Crystals that contain hydrogen: volume per atom, longitudinal speed of sound, shear modulus and Debye temperature

The following table holds calculated values. It gives the volume per atom, longitudinal speed of sound, shear modulus and Debye temperature for 6 crystals that contain hydrogen. The calculations used r2SCAN in VASP 6.6.1.

```
crystal	structure	volume per atom (Å³)	longitudinal speed of sound (km/s)	shear modulus (GPa)	elastic Debye temperature (K)
CaMgFeH6	F-43m	8.30	7.04	50.0	686.81
MgH2	Pnma	8.07	7.54	28.4	658.53
Sr4H7F	P-43m	16.66	5.01	27.9	385.50
ZrH2	I4/mmm	9.15	5.57	27.2	354.59
HfH2	I4/mmm	8.56	4.05	25.6	244.81
CsH	rock salt	32.54	2.35	6.7	144.14
```

Among these crystals, the volume per atom is largest for CsH (32.54 Å³). It is smallest for MgH2 (8.07 Å³). In most cases, the crystal with the larger volume per atom has the lower longitudinal speed of sound. Sr4H7F and HfH2 form an exception. Sr4H7F has the larger volume per atom of the two, with 16.66 Å³ against 8.56 Å³. Its longitudinal speed of sound, however, is higher, with 5.01 km/s against 4.05 km/s.